The table lists the volume per atom and minimum direct gap of 8 crystals that contain arsenic, as calculated with r2SCAN in the unnamed code.

\begin{tabular}{lrrr}
\hline
crystal & structure & volume per atom (Å³) & minimum direct gap (eV) \\
\hline
CuPbAsO4 & P-1 & 15.328 & 2.32 \\
CuSiAsS & R3m & 19.017 & 0.62 \\
ZnCdSi2As4 & I-4 & 22.697 & 1.30 \\
Ga7InAs8 & Pm & 23.413 & 0.73 \\
Al3SbAsP & Imm2 & 24.068 & 1.58 \\
GaInAsP & Cm & 24.174 & 0.71 \\
Ga4SbAs3 & Amm2 & 24.235 & 0.15 \\
InAsTeS2 & Imm2 & 30.310 & 0.24 \\
\hline
\end{tabular}

The largest minimum direct gap in the table is found for CuPbAsO4 (2.32 eV), the smallest for Ga4SbAs3 (0.15 eV). Crystals with a larger minimum direct gap tend to have a smaller volume per atom. Against this trend, the volume per atom of Al3SbAsP (24.068 Å³) is larger than that of CuSiAsS (19.017 Å³), even though the minimum direct gap of Al3SbAsP (1.58 eV) is larger than that of CuSiAsS (0.62 eV).